We calculated band gap and ionisation energy for 8 films with (010) faces with vdW-DF2, running SIESTA. The values follow. The crystal structures were relaxed beforehand with PBEsol.

```json
[
  {"crystal": "PdSeS(010)", "crystal structure": "P2_1/c", "film": "5.7 Å", "band gap (eV)": 0.57, "ionisation energy (eV)": 5.491},
  {"crystal": "GaInN2(010)", "crystal structure": "Cm", "film": "6.7 Å", "band gap (eV)": 0.89, "ionisation energy (eV)": 5.734},
  {"crystal": "Pb2O3(010)", "crystal structure": "Cmcm", "film": "11.1 Å", "band gap (eV)": 1.16, "ionisation energy (eV)": 5.340},
  {"crystal": "NaLiY2Se4(010)", "crystal structure": "C2/m", "film": "10.1 Å", "band gap (eV)": 1.41, "ionisation energy (eV)": 4.632},
  {"crystal": "Ge3Sn(010)", "crystal structure": "P2_1/m", "film": "4.1 Å, H-capped", "band gap (eV)": 2.45, "ionisation energy (eV)": 5.616},
  {"crystal": "KIO3(010)", "crystal structure": "P2_1/m", "film": "9.6 Å", "band gap (eV)": 3.31, "ionisation energy (eV)": 6.527},
  {"crystal": "CaCdS2O8(010)", "crystal structure": "Amm2", "film": "6.9 Å", "band gap (eV)": 3.80, "ionisation energy (eV)": 7.833},
  {"crystal": "YTaO4(010)", "crystal structure": "P2/c", "film": "16.3 Å", "band gap (eV)": 4.07, "ionisation energy (eV)": 7.767}
]
```

At the ends of the ionisation energy range stand NaLiY2Se4(010), with 4.632 eV, and CaCdS2O8(010), with 7.833 eV. Broadly, band gap rises with ionisation energy. An exception is PdSeS(010). Its ionisation energy, 5.491 eV, is higher than that of NaLiY2Se4(010), 4.632 eV, but its band gap, 0.57 eV, is smaller than the 1.41 eV of NaLiY2Se4(010). Split by whether they contain oxygen, the crystals give mean ionisation energies of 6.867 eV for the 4 that do and 5.368 eV for the others.